This table contains 11 crystals of the CsCl type. For each, the Young's modulus, Grüneisen parameter, density and volume per atom were calculated with PET-OMAD-S in UPET 0.3.1.

| crystal | Young's modulus (GPa) | Grüneisen parameter at 300 K | density (g/cm³) | volume per atom (Å³) |
|---|---|---|---|---|
| YAg | 73.00 | 1.89 | 7.116 | 22.958 |
| BaSr | 13.79 | -0.38 | 3.376 | 55.318 |
| BaCd | 32.96 | 1.28 | 5.794 | 35.787 |
| ScIr | 169.98 | 1.77 | 12.150 | 16.206 |
| TaW | 163.33 | 1.96 | 18.331 | 16.523 |
| GaIr | 195.22 | 2.42 | 15.804 | 13.761 |
| InRh | 89.49 | 2.36 | 11.155 | 16.206 |
| LiAg | 39.50 | 1.99 | 6.355 | 15.000 |
| CaCd | 50.26 | 1.45 | 4.738 | 26.721 |
| NbV | 40.38 | 1.69 | 7.817 | 15.278 |
| ScNi | 122.84 | 1.68 | 5.662 | 15.198 |

In most cases, a higher density goes with a higher Young's modulus. Compared with ScNi, NbV has a higher density (7.817 g/cm³ against 5.662 g/cm³) but a Young's modulus that is lower (40.38 GPa against 122.84 GPa). This pair runs against the tendency. The comparison of BaCd with CaCd gives a further exception. Although the density of BaCd is higher (5.794 g/cm³ against 4.738 g/cm³), its Young's modulus is lower than that of CaCd (32.96 GPa against 50.26 GPa).